Please find below the elastic constant C11, bulk modulus and Young's modulus of 15 crystals that contain zinc, which I calculated with PBE in VASP.

```
crystal	C11 (GPa)	bulk modulus (GPa)	Young's modulus (GPa)
ZnSiS3 (R3c)	143.4	76.85	70
MgZnSe2 (P3m1)	77.8	50.06	52
ZnSiN2 (P3m1)	299.4	166.51	232
HfZn2 (cubic Laves)	186.9	111.41	147
Zn3Se2S (I-4m2)	106.7	60.80	75
ZnPbCl6 (R-3)	29.9	19.51	30
ZnCd4TeSe4 (R3m)	66.2	43.79	41
Zn2TeS (R3m)	90.8	52.52	67
MgZnO2 (P3m1)	190.7	122.17	119
Zn2AgAu (Heusler)	111.1	105.07	60
ZnCd2Te2S (P3m1)	50.6	39.88	30
ZnCdSn2O6 (R3)	247.7	128.41	103
LiZnAs (half-Heusler)	101.0	54.26	97
Zr2Zn (I4/mmm)	135.2	97.84	94
ZnCd2HgTe4 (P3m1)	55.0	36.27	37
```

There is a general tendency for the Young's modulus to be higher where the elastic constant C11 is higher. An exception can be seen in ZnSiS3, whose elastic constant C11 (143.4 GPa) is higher than that of LiZnAs (101.0 GPa), while its Young's modulus (70 GPa) is lower than that of LiZnAs (97 GPa). Taking separately the 4 crystals that contain tellurium, I find a mean Young's modulus of 44 GPa, compared with 98 GPa for the other crystals.